Crystals that contain titanium compared by band gaps

For 9 crystals that contain titanium, we calculated band gaps with HSE06, using the unnamed code. The results are given in the following table. Structural relaxation had been done separately, with PBE, prior to the calculations reported here. The mean atomic mass listed in the table is not a calculated result. It follows directly from the chemical formula.

| crystal | structure | band gap (eV) | mean atomic mass (u) |
|---|---|---|---|
| TiSn3O8 | Immm | 3.389 | 44.33 |
| SrCaTi2O6 | P4/mmm | 3.306 | 31.94 |
| SrTi2SnO6 | I-42m | 2.285 | 39.81 |
| MgTiO3 | R-3 | 5.236 | 24.03 |
| TiNbO4 | I-4m2 | 0.000 | 34.13 |
| Ba3Ti2SnO9 | P4/mmm | 3.189 | 51.36 |
| BaTiO3 | Amm2 | 3.849 | 46.64 |
| Ti2AlCuO6 | R3 | 2.216 | 28.23 |
| Ti4AlN3 | P6_3/mmc | 0.000 | 32.56 |

No clear connection between the band gap and the mean atomic mass can be seen in these data.